# Computed Young's modulus and transverse speed of sound for crystals that contain niobium

The table below lists the Young's modulus and transverse speed of sound of 15 crystals that contain niobium, all calculated with MACE-MPA-0 in MACE.

```
crystal         structure  Young's modulus (GPa)  transverse speed of sound (km/s)
HfTiTa4Nb4C10        P2/m                  501.7                              4.35
HfTiNb2N4            P2/m                  310.9                              3.62
Nb2Mo2Si5Ge3         Amm2                  318.6                              4.35
Ba2NbRuO6           Fm-3m                  173.5                              3.12
NbMo             I4_1/amd                  203.8                              2.83
Ti7NbC4               R3m                  151.8                              3.42
Hf3Nb2O10          I4/mmm                  259.1                              3.27
Hf2TiNbO8            Cmmm                  218.6                              3.42
ScNbPb2O6            Amm2                  114.6                              2.44
NbCd3          Cu3Au type                  136.0                              2.41
Nb2Mo3               C2/m                  228.4                              2.98
TiTaNbC3             P3m1                  504.0                              4.74
ZrHf2NbO8             R3m                  254.3                              3.35
Ba2LaNbO6           Fm-3m                   96.8                              2.44
NbW3                 Cmmm                  331.9                              2.78
```

The transverse speed of sound and the Young's modulus tend to rise together: where the transverse speed of sound is higher, the Young's modulus is mostly higher too. Ti7NbC4 and NbW3 go against this: Ti7NbC4 has the higher transverse speed of sound of the two (3.42 km/s against 2.78 km/s), yet its Young's modulus is lower (151.8 GPa against 331.9 GPa). For the 3 crystals that contain carbon, the mean transverse speed of sound comes to 4.17 km/s, and for the others to 3.08 km/s. Calculations of this kind do not show whether all of these crystals can actually be made, and some of them exist only on paper.